Each row of the table is one of 11 films that contain aluminium. The columns give the density of states near the Fermi level and work function. All entries were obtained with PBE in CP2K.

| crystal | crystal structure | film | DOS within 0.2 eV of the Fermi level (states/eV per atom) | work function (eV) |
|---|---|---|---|---|
| TiAl2Cu(100) | Imm2 | 5.5 Å | 1.1 | 3.567 |
| AlNiCu2(11-20) | P3m1 | 5.3 Å | 0.6 | 4.215 |
| Ba5SrAl4Si4(010) | – | 10 Å, Sr at the surface | 0.6 | 2.733 |
| TiAl2(010) | – | 12 Å, Al at the surface | 0.5 | 4.381 |
| AlPt(001) | – | 10 Å, Al at the surface | 0.3 | 4.602 |
| Al3Ni2Pt2Ge3(11-20) | – | 8 Å, Ge at the surface | 0.4 | 4.493 |
| Zr2Al3Ag3(100) | – | 8 Å, Ag at the surface | 0.7 | 3.995 |
| Y3Al2(100) | P4_2/mnm | 8.2 Å | 1.2 | 3.295 |
| AlPd2(010) | Pnma | 4.1 Å | 0.5 | 4.710 |
| ZrAl3(100) | I4/mmm | 10.0 Å | 0.4 | 4.473 |
| Ba3Al2Si2(010) | – | 10 Å, Ba at the surface | 0.7 | 2.632 |

Crystals with a larger work function mostly have a lower density of states near the Fermi level. TiAl2Cu(100) and Ba5SrAl4Si4(010) go against this tendency. TiAl2Cu(100) has the larger work function, 3.567 eV against 2.733 eV. Yet its density of states near the Fermi level is higher, 1.1 states/eV per atom against 0.6 states/eV per atom. The highest density of states near the Fermi level in the table belongs to Y3Al2(100), with 1.2 states/eV per atom. The lowest belongs to AlPt(001), with 0.3 states/eV per atom.